## Change in volume per atom and substitution energy of hafnium-doped crystals

The table holds the change in volume per atom and substitution energy of 8 hafnium-doped crystals. All values are my own calculations with MACE-MPA-0, run in MACE.

| crystal | crystal structure | defect | change in volume (%) | substitution energy (eV) |
|---|---|---|---|---|
| TiO2 | I4_1/amd | Hf-doped, cell of 30 atoms | 2.0 | -1.4 |
| AlNi | CsCl type | Hf-doped, cell of 32 atoms | 3.8 | 2.4 |
| LaLuF6 | P2/m | Hf-doped, cell of 32 atoms | -3.4 | 1.4 |
| Ti5Se4 | I4/m | Hf-doped, cell of 27 atoms | 1.4 | 0.2 |
| Ge3N4 | I-43d | Hf-doped, cell of 28 atoms | 2.5 | -3.0 |
| TaNbN2 | Cmc2_1 | Hf-doped, cell of 32 atoms | 0.5 | -0.6 |
| Pa | fcc | Hf-doped, cell of 27 atoms | -0.6 | 0.2 |
| Ti3W3C5 | Cm | Hf-doped, cell of 33 atoms | 1.3 | 0.1 |

Hf-doped AlNi has the largest change in volume per atom in the table, 3.8 %, and Hf-doped LaLuF6 the smallest, -3.4 %. As far as I can tell, the substitution energy and the change in volume per atom vary independently in this table.

The defect energies are for neutral defects, with atoms exchanged with the pure elements.